### Calculated change in volume per atom, density of states near the Fermi level and distance to the site's neighbours for a set of point defects in crystals that contain aluminium

We report the change in volume per atom, density of states near the Fermi level and distance to the site's neighbours of 11 point defects in crystals that contain aluminium. All values were obtained from PBE calculations performed with VASP 6.6.1.

```
crystal    crystal structure                                                                 defect  change in volume (%)  DOS within 0.4 eV of the Fermi level (states/eV per atom)  mean distance to neighbours (Å)
TiAlGa                 I-4m2                                             Ni-doped, cell of 24 atoms                −1.619                                                       0.46                            2.763
LaAl2Ru2B             P4/mmm                                             Cu-doped, cell of 24 atoms                −0.126                                                       0.48                            2.095
MgAlAg2              Heusler                                             Au-doped, cell of 32 atoms                −0.057                                                       0.24                            2.795
Zr4AlCdC2              P-6m2  Sn-doped, −0.75% biaxial strain in the (0001) plane, cell of 32 atoms                 0.217                                                       0.52                            3.191
Al2CoRh               P4/mmm                                                               12.5% Ni                 0.288                                                       0.38                            2.514
ScAlAs2                 R-3m                                             Zn-doped, cell of 28 atoms                 0.331                                                       0.22                            2.716
Al7Pt3WMo               P312                                                               16.7% Ga                 0.430                                                       0.50                            2.811
Ti2AlGa                 Pmmm                          25% Ta, +1% biaxial strain in the (001) plane                 0.567                                                       0.71                            2.845
TaAl2Ni                I-4m2                                             Zn-doped, cell of 36 atoms                 0.816                                                       0.75                            2.808
AlNiCu                  P3m1                                             Pt-doped, cell of 27 atoms                 1.532                                                       0.58                            2.656
NaAlSi                  Cmme      Sn-doped, −1% biaxial strain in the (110) plane, cell of 24 atoms                 1.539                                                       0.16                            2.784
```

The change in volume per atom ranges from −1.619 % for Ni-doped TiAlGa to 1.539 % for Sn-doped NaAlSi. The present results reveal no clear association between change in volume per atom and density of states near the Fermi level. The change in volume per atom of Pt-doped AlNiCu (1.532 %) is close to that of Sn-doped NaAlSi (1.539 %), whereas their density of states near the Fermi level values, 0.58 states/eV per atom and 0.16 states/eV per atom, are distinctly different.